# A table of work function, density of states near the Fermi level and surface energy for films that contain oxygen

The table lists the work function, density of states near the Fermi level and surface energy of 12 films that contain oxygen. All values were calculated with PBEsol in VASP.

<table>
<tr><th>crystal</th><th>crystal structure</th><th>film</th><th>work function (eV)</th><th>DOS within 0.2 eV of the Fermi level (states/eV per atom)</th><th>surface energy (J/m²)</th></tr>
<tr><td>Ca2CuCl2O2(100)</td><td>I4/mmm</td><td>7.7 Å</td><td>5.106</td><td>0.32</td><td>0.77</td></tr>
<tr><td>BaSrRuO4(100)</td><td>I4mm</td><td>7.8 Å</td><td>2.846</td><td>0.65</td><td>1.04</td></tr>
<tr><td>La2CuO4(100)</td><td>I4/mmm</td><td>4.0 Å</td><td>4.493</td><td>0.22</td><td>1.04</td></tr>
<tr><td>LaTiO3(001)</td><td>Pnma</td><td>11.0 Å</td><td>2.687</td><td>0.41</td><td>1.23</td></tr>
<tr><td>VRuO4(010)</td><td>P2_1/c</td><td>7.2 Å</td><td>5.407</td><td>0.70</td><td>1.25</td></tr>
<tr><td>SrRuO3(100)</td><td>Pnma</td><td>11.0 Å</td><td>4.565</td><td>0.96</td><td>1.28</td></tr>
<tr><td>TaNb3O8(100)</td><td>Cmmm</td><td>3.5 Å</td><td>5.548</td><td>0.66</td><td>1.30</td></tr>
<tr><td>TiIrO4(010)</td><td>P2_1/c</td><td>9.2 Å</td><td>6.617</td><td>0.51</td><td>1.52</td></tr>
<tr><td>TaWO4(110)</td><td>I4_1md</td><td>4.9 Å</td><td>4.649</td><td>0.37</td><td>1.64</td></tr>
<tr><td>HfTa2O6(100)</td><td>I4/mmm</td><td>5.3 Å</td><td>3.039</td><td>0.62</td><td>1.74</td></tr>
<tr><td>OsO2(001)</td><td>rutile</td><td>6.4 Å</td><td>4.165</td><td>0.51</td><td>2.34</td></tr>
<tr><td>NbO(110)</td><td>Pm-3m</td><td>9.9 Å</td><td>3.161</td><td>0.59</td><td>2.73</td></tr>
</table>

By density of states near the Fermi level, SrRuO3(100) comes out on top with 0.96 states/eV per atom and La2CuO4(100) at the bottom with 0.22 states/eV per atom. Sorting by density of states near the Fermi level leaves the surface energy scattered without a visible pattern. The mean density of states near the Fermi level is 0.77 states/eV per atom among the 3 crystals that contain ruthenium and 0.47 states/eV per atom among the others.